Mean nearest-neighbour distance and bulk modulus of crystals that contain carbon

For 10 crystals that contain carbon, mean nearest-neighbour distance and bulk modulus were calculated with SevenNet-0 using SevenNet. The results are listed below.

```
crystal    structure  mean nearest-neighbour distance (Å)  bulk modulus (GPa)
Zr2TiC      P6_3/mmc                                 2.49                 105
ZrC        rock salt                                 2.36                 243
ZrHf5C2           C2                                 2.27                  79
Mo4BP2C        P-3m1                                 2.26                 280
TiNbC2        P4/mmm                                 2.21                 280
LuGa2Ni2C     I4/mmm                                 2.19                 133
Rb2PtC2        P-3m1                                 2.18                  28
ZrVCN            R3m                                 2.15                 239
Ti6CN5          C2/m                                 2.12                 281
ZrCoBC        P4/nmm                                 1.85                 228
```

Zr2TiC has the largest mean nearest-neighbour distance, 2.49 Å, and ZrCoBC the smallest, 1.85 Å. Knowing bulk modulus gives no clear indication of mean nearest-neighbour distance for these crystals.